## Density, lattice parameter a and formation energy for a set of crystals of the Cu3Au type that contain nickel

For 8 crystals of the Cu3Au type that contain nickel we calculated the density, lattice parameter a and formation energy with MACE-MPA-0, using MACE, and collected the results in the table below. Unlike the other columns, the mean atomic mass does not come from the calculations but from the formula of each crystal.

| crystal | density (g/cm³) | a (Å) | formation energy (eV/atom) | mean atomic mass (u) |
|---|---|---|---|---|
| NiTc3 | 10.832 | 3.78 | 0.0095 | 87.4 |
| Ni3Tc | 9.510 | 3.63 | 0.1589 | 68.3 |
| YNi3 | 7.579 | 3.87 | −0.2071 | 66.2 |
| Nb3Ni | 8.558 | 4.03 | 0.0559 | 84.4 |
| Ni3Sb | 9.570 | 3.72 | −0.1430 | 74.5 |
| GaNi3 | 8.890 | 3.58 | −0.2913 | 61.5 |
| Al3Ni | 4.205 | 3.81 | −0.2218 | 34.9 |
| Ni3Sn | 9.491 | 3.72 | −0.1842 | 73.7 |

The density ranges from 4.205 g/cm³ for Al3Ni to 10.832 g/cm³ for NiTc3. As a rule, the density is higher where the mean atomic mass is higher. This is a tendency, not a strict law.

Nb3Ni and Ni3Tc are an example where the tendency fails: the mean atomic mass of Nb3Ni is higher (84.4 u against 68.3 u), and still its density, 8.558 g/cm³, is lower than the 9.510 g/cm³ found for Ni3Tc. Although its atoms are heavier, Nb3Ni is the less dense of the two. This is because the volume per atom of Nb3Ni is 16.367 Å³, compared with 11.960 Å³ for Ni3Tc.